# Calculated substitution energy, distance to the site's neighbours and change in volume per atom for hafnium-doped crystals

Listed here are 10 hafnium-doped crystals with their substitution energy, distance to the site's neighbours and change in volume per atom, as calculated with PET-OMat-S in UPET.

| crystal | crystal structure | defect | substitution energy (eV) | mean distance to neighbours (Å) | change in volume (%) |
|---|---|---|---|---|---|
| YSc2InN4 | I4/mmm | Hf-doped, cell of 32 atoms | -0.136 | 2.2768 | 0.0 |
| TiS2 | Fd-3m | Hf-doped, cell of 48 atoms | -0.827 | 2.5313 | 1.2 |
| YCo4B | P6/mmm | Hf-doped, cell of 36 atoms | -0.158 | 3.0426 | -1.2 |
| ScAl2 | cubic Laves | Hf-doped, cell of 24 atoms | 0.232 | 3.1613 | -0.7 |
| Li2TaNbS6 | Pmc2_1 | Hf-doped, cell of 40 atoms | -0.638 | 2.5385 | 0.2 |
| Ta2NbC2 | R-3m | Hf-doped, cell of 35 atoms | -0.175 | 2.2231 | 0.6 |
| YRu2Si2 | I4/mmm | Hf-doped, cell of 25 atoms | 1.053 | 3.1963 | -1.6 |
| TaCo3 | Cu3Au type | Hf-doped, cell of 32 atoms | 0.016 | 2.6072 | 0.6 |
| CrH2 | fluorite | Hf-doped, cell of 24 atoms | -1.492 | 2.0088 | 5.2 |
| ZrWN2 | P-6m2 | Hf-doped, cell of 32 atoms | -0.162 | 2.1290 | -0.2 |

Where one crystal has a higher substitution energy than another, its change in volume per atom is usually smaller. Hf-doped TaCo3 has a higher substitution energy than Hf-doped ZrWN2 (0.016 eV against -0.162 eV), yet its change in volume per atom is larger: 0.6 % against -0.2 %.